### The change in volume per atom, substitution energy, distance to the site's neighbours and density of states near the Fermi level of niobium-doped crystals

The table below lists the change in volume per atom, substitution energy, distance to the site's neighbours and density of states near the Fermi level of 15 niobium-doped crystals, all calculated with r2SCAN in VASP 6.6.1.

```
crystal   crystal structure                      defect  change in volume (%)  substitution energy (eV)  mean distance to neighbours (Å)  DOS within 0.4 eV of the Fermi level (states/eV per atom)
Au5Sn                   R32  Nb-doped, cell of 24 atoms                 0.165                      0.20                           2.9347                                                       0.36
TaB2                 P6/mmm  Nb-doped, cell of 24 atoms                 0.120                     −0.33                           2.4399                                                       0.30
HfTiB4               P6/mmm  Nb-doped, cell of 24 atoms                 0.903                      0.85                           2.4173                                                       0.15
ZrB2                 P6/mmm  Nb-doped, cell of 24 atoms                −1.440                      0.92                           2.5178                                                       0.14
RuWO5                  Pmma  Nb-doped, cell of 28 atoms                 0.768                     −1.96                           1.9379                                                       0.18
WMo2C3                P-6m2  Nb-doped, cell of 24 atoms                 0.831                     −0.16                           2.2338                                                       0.23
Ta2Si                I4/mcm  Nb-doped, cell of 24 atoms                 0.089                     −0.06                           3.0202                                                       0.55
TaAl3                  Cmmm  Nb-doped, cell of 36 atoms                 0.054                     −0.28                           2.8436                                                       0.45
Ta3SiGe5                 C2  Nb-doped, cell of 27 atoms                 0.028                     −0.39                           2.7755                                                       0.30
ScNi2           cubic Laves  Nb-doped, cell of 24 atoms                −0.697                      1.24                           2.8409                                                       0.82
Mo3B2                P4/mbm  Nb-doped, cell of 30 atoms                 0.600                     −0.33                           2.6439                                                       0.49
IrRuO4                 Cmmm  Nb-doped, cell of 24 atoms                 1.577                     −5.83                           1.9816                                                       0.47
Ni                      fcc  Nb-doped, cell of 27 atoms                 2.554                     −0.47                           2.5052                                                       1.14
CrCo2Si             Heusler  Nb-doped, cell of 32 atoms                 2.071                     −0.45                           2.4608                                                       0.41
Zr5TiN6                Pmmm  Nb-doped, cell of 24 atoms                −1.089                      1.54                           2.2540                                                       0.36
```

There is a general tendency in the table for a larger change in volume per atom to go along with a lower substitution energy. The tendency does not hold everywhere. Compared with Nb-doped Ta3SiGe5, Nb-doped HfTiB4 has a larger change in volume per atom (0.903 % against 0.028 %) but a higher substitution energy (0.85 eV against −0.39 eV). The substitution energy ranges from −5.83 eV for Nb-doped IrRuO4 up to 1.54 eV for Nb-doped Zr5TiN6. All defects are treated as neutral, with energies given for atoms exchanged with the pure elements.